**Results for films that contain indium: surface energy and band gap**

The surface energy and band gap of 16 films that contain indium were computed at the PBEsol level with Quantum ESPRESSO. The table below collects the results.

| crystal | crystal structure | film | surface energy (J/m²) | band gap (eV) |
|---|---|---|---|---|
| InTe(010) | C2/m | 8.9 Å | 0.3 | 0.52 |
| AlInSbN(11-20) | P3m1 | 5.8 Å | 0.4 | 0.00 |
| InHg2(100) | I4/mmm | 7.3 Å | 0.4 | 0.00 |
| GaInSb2(010) | Cm | 8.6 Å | 0.5 | 0.00 |
| In5As4P(100) | I-4m2 | 4.3 Å | 0.5 | 1.47 |
| InAg(11-20) | WC type | 9.5 Å | 0.6 | 0.00 |
| BaIn2SiGe(100) | I4mm | 9.2 Å | 0.6 | 0.00 |
| In2CuPS2(100) | I-4m2 | 8.0 Å | 0.6 | 0.33 |
| InAgAu(11-20) | R3m | 6.2 Å | 0.7 | 0.00 |
| In4CuAg(100) | I422 | 10.2 Å | 0.7 | 0.00 |
| In3AsPN(100) | Imm2 | 6.0 Å | 0.7 | 0.00 |
| AlInP2(11-20) | R3m | 6.0 Å | 0.8 | 0.56 |
| Li2InPd(110) | F-43m | 6.7 Å | 1.0 | 0.00 |
| InAlN2(11-20) | R3m | 5.0 Å | 1.7 | 0.53 |
| AlGaInN3(11-20) | P3m1 | 6.1 Å | 1.8 | 0.00 |
| ScGaIn2N4(11-20) | R-3m | 8.0 Å | 1.9 | 0.00 |

The band gap showed no clear dependence on surface energy across the table. Of the entries, 3 contain gallium. Their mean surface energy was 1.4 J/m², compared with 0.7 J/m² for the others. The calculated surface energy was highest for ScGaIn2N4(11-20) (1.9 J/m²) and lowest for InTe(010) (0.3 J/m²).